# Point defects in crystals that contain tin: maximum atomic spin moment and maximum gap near the Fermi level

This table gives 10 point defects in crystals that contain tin and their maximum atomic spin moment and maximum gap near the Fermi level. All values come from HSE06@PBE calculations run in GPAW. The calculations used structures relaxed beforehand with PBE.

```
crystal     crystal structure                                            defect  max. spin moment of an atom (μB)  max. gap near the Fermi level (eV)
SnSiO4                   Cmmm    6.25% N, +3% biaxial strain in the (010) plane                               0.3                                 2.9
SnO2                     Cmmm  6.25% P, −2.4% biaxial strain in the (110) plane                               0.3                                 1.3
MgSn2O3                P2_1/m                        Au-doped, cell of 24 atoms                               0.5                                 1.6
HfSn3O8                  Pmmm                         N-doped, cell of 24 atoms                               0.3                                 2.7
Rb2CaSnCl6                 R3                        Ba-doped, cell of 30 atoms                               0.2                                 2.7
Sr2SnS4                  Ama2        Sr vacancy (6-fold site), cell of 27 atoms                               0.2                                 2.1
CsTlSnF6                 P3m1                  F interstitial, cell of 28 atoms                               0.3                                 3.3
Si3SnO8                  Immm                        Ag-doped, cell of 48 atoms                               0.4                                 2.9
Cs2SnCl6                Fm-3m                      Cl vacancy, cell of 35 atoms                               0.2                                 2.3
Rb2SnF6                   P-3                       F vacancy, cell of 26 atoms                               0.3                                 4.1
```

The maximum atomic spin moment does not follow the maximum gap near the Fermi level in any clear way here. The smallest maximum gap near the Fermi level is found for SnO2 with 6.25% P, with 1.3 eV. The largest is found for the F vacancy in Rb2SnF6, with 4.1 eV.